Below are 12 selenium-doped crystals. For each, the table gives change in volume per atom, maximum gap near the Fermi level and substitution energy, calculated with PBEsol in the unnamed plane-wave code.

```
crystal,crystal structure,defect,change in volume (%),max. gap near the Fermi level (eV),substitution energy (eV)
SiO2,P4_2/mnm,"Se-doped, cell of 24 atoms",5.8,3.09,8.54
PbClF,Pmmn,"Se-doped, −2% biaxial strain in the (100) plane, cell of 24 atoms",4.8,2.17,5.44
ScVO4,I4_1/amd,"Se-doped, cell of 36 atoms",4.1,1.70,4.74
Ta2O5,Cmmm,"Se-doped, cell of 42 atoms",-0.2,1.45,4.68
MgV2O6,C2/m,"Se-doped, cell of 54 atoms",2.0,1.54,3.96
Cs3Rb3IBr2Cl3,Cmm2,"Se-doped, cell of 36 atoms",-0.1,3.15,2.93
TlAg2I3,Cmcm,"Se-doped, cell of 24 atoms",-1.6,1.55,1.59
AlGa4InAs2P4,Cm,"Se-doped, cell of 36 atoms",1.2,1.05,0.56
Ga2S3,P6_1,"Se-doped, cell of 30 atoms",0.7,1.71,0.27
CdHgS2,Pna2_1,"Se-doped, cell of 32 atoms",0.8,0.25,0.10
TaCu3Te4,P-43m,"Se-doped, cell of 32 atoms",-0.8,0.99,-0.50
MgTe,R3m,"Se-doped, cell of 42 atoms",-1.2,2.32,-0.69
```

Change in volume per atom spans from −1.6 % for Se-doped TlAg2I3 to 5.8 % for Se-doped SiO2. So Se-doped SiO2 has the largest change in volume per atom and Se-doped TlAg2I3 the smallest change in volume per atom. Substitution energy and change in volume per atom tend to move together. Where the substitution energy is higher, the change in volume per atom is mostly larger. One exception is Se-doped Ta2O5 compared with Se-doped AlGa4InAs2P4. The substitution energy of Se-doped Ta2O5 is higher (4.68 eV against 0.56 eV). Its change in volume per atom, −0.2 %, is still smaller than the 1.2 % of Se-doped AlGa4InAs2P4. Of the crystals listed, 4 contain oxygen. On average their change in volume per atom is 2.9 %, against 0.5 % for the rest. A similar substitution energy does not mean a similar change in volume per atom. Se-doped ScVO4 and Se-doped Ta2O5 show this: 4.74 eV and 4.68 eV, but 4.1 % and −0.2 %.

For these defects, the charge is zero. Their energies are given for exchange of atoms with the pure elements.